**Calculated band gaps for crystals that contain tin**

Below, the band gaps of 12 crystals that contain tin are shown. These values were obtained from HSE06 calculations in the unnamed plane-wave code. A separate method, LDA, was used earlier to relax the structures. The column of mean atomic mass comes from the formula, not from the calculations.

```
crystal	structure	mean atomic mass (u)	band gap (eV)
Sr2HfSnO6	I4/m	56.84	6.3
BaSrTiSnO6	Pmm2	48.75	4.7
SrTiSnPbO6	Pmm2	55.74	4.1
SrCaHf4Sn2O12	I4/mmm	63.55	3.9
SnO2	P4_2/nmc	50.24	2.7
SrCaTi4Sn2O12	I4/mmm	37.43	2.4
Si7SnC8	F-43m	25.71	2.2
Si7Ge8Sn	F-43m	56.02	1.0
Si11Sn	R3	35.64	0.9
MgSnN2	R3m	42.76	0.9
ZnSn5Se6	Cmm2	94.40	0.0
TiSnSeO2	Pmm2	55.51	0.0
```

The mean atomic mass is almost equal for SrTiSnPbO6 (55.74 u) and TiSnSeO2 (55.51 u). The band gap, however, is 4.1 eV for SrTiSnPbO6 and 0.0 eV for TiSnSeO2. For these crystals, the band gap cannot be told from the mean atomic mass. No clear relation is found. The crystals that contain strontium number 5. A mean band gap of 4.3 eV is found for them, against 1.1 eV for the rest.